### Results for crystals of space group P-31m that contain nickel: transverse speed of sound, Poisson's ratio and volume per atom

Calculated values of transverse speed of sound, Poisson's ratio and volume per atom are given below for 6 crystals of space group P-31m that contain nickel. All calculations were performed with PET-OMat-S in UPET 0.3.1.

```
crystal   transverse speed of sound (km/s)  Poisson's ratio  volume per atom (Å³)
Ni2Cu7                                 2.6           0.3283                 11.50
SrNi2O6                                2.8           0.3345                 12.57
Al6CoNi2                               3.1           0.3322                 13.75
FeCo8Ni3                               3.2           0.2535                 10.89
Al6Co2Ni                               3.2           0.3179                 13.69
NiAs2O6                                3.7           0.2731                 10.22
```

The volume per atom ranges from 10.22 Å³ for NiAs2O6 to 13.75 Å³ for Al6CoNi2. Where the volume per atom is larger, the Poisson's ratio is usually higher too. Not all crystals follow this pattern. For Al6CoNi2, the volume per atom is 13.75 Å³ and thus larger than the 12.57 Å³ of SrNi2O6, while the Poisson's ratio of Al6CoNi2 (0.3322) is lower than that of SrNi2O6 (0.3345). A mean volume per atom of 12.78 Å³ is found for the 3 crystals that contain cobalt. For the others, the mean is 11.43 Å³.